Computed band gaps of crystals that contain sulfur

This table gives the band gaps of 13 crystals that contain sulfur. The values come from HSE06 calculations run in VASP 6.6.1. A prior relaxation with PBE+D3(BJ) provided the structures for these calculations. The mean atomic mass follows directly from the formula of each crystal.

| crystal | structure | mean atomic mass (u) | band gap (eV) |
|---|---|---|---|
| LiAlS2 | P-4m2 | 24.5 | 3.5 |
| Li3Al2GaS6 | C2 | 28.1 | 3.0 |
| SiS2 | CdI2 type | 30.7 | 2.2 |
| Zn2Al2S5 | P-3m1 | 38.3 | 1.3 |
| MgAl2Se2S2 | R-3m | 42.9 | 3.4 |
| As2S3 | P2_1/c | 49.2 | 2.4 |
| MoS2 | R-3m | 53.4 | 0.0 |
| ZrV2Se5S | P3m1 | 68.9 | 0.0 |
| Sb2TeS2 | R-3m | 87.0 | 1.1 |
| Mo4Te2Se5S | Pm | 88.8 | 0.9 |
| Mo2Te2SeS | P3m1 | 93.0 | 0.8 |
| ZrWTe2S2 | P-6m2 | 99.1 | 0.0 |
| Bi4TeSe2S3 | Cm | 121.8 | 0.9 |

The mean band gap is 2.8 eV for the 4 crystals that contain aluminium. It is 0.9 eV for the remaining crystals. The band gap and the mean atomic mass tend to move in opposite directions. Where the band gap is larger, the mean atomic mass is mostly lower. Bi4TeSe2S3 and MoS2 go against this tendency. Bi4TeSe2S3 has the larger band gap of the two (0.9 eV against 0.0 eV). Yet its mean atomic mass is higher (121.8 u against 53.4 u).